# Mean nearest-neighbour distance and work function for single layers

The table below covers 16 single layers. For each one it gives the mean nearest-neighbour distance and work function as I computed them with PBE in VASP 6.6.1.

```
crystal	mean nearest-neighbour distance (Å)	work function (eV)
CuS	2.3019	5.77
TaBiSe2S2	2.5872	5.62
TaAlSe2S2	2.4688	5.57
Mn2SeS2	2.3245	5.52
Ga2Ge2S5	2.5336	5.38
VWSe4	2.5209	5.34
Ta2Nb2Te4Se3S	2.6167	5.10
CuO	1.9508	4.98
Hf2TiTe3Se3	2.6966	4.92
HfTaSe4	2.6298	4.86
HfTiTe4	2.8194	4.84
TaFeSe4	2.4575	4.75
La2C2IBr	2.3335	4.66
NiSe	2.3394	4.57
NiTe	2.5070	4.48
YF	2.3799	3.05
```

I can't see any clear relation between the work function and the mean nearest-neighbour distance in this table. The 6 crystals that contain sulfur have a mean work function of 5.49 eV, the others one of 4.65 eV.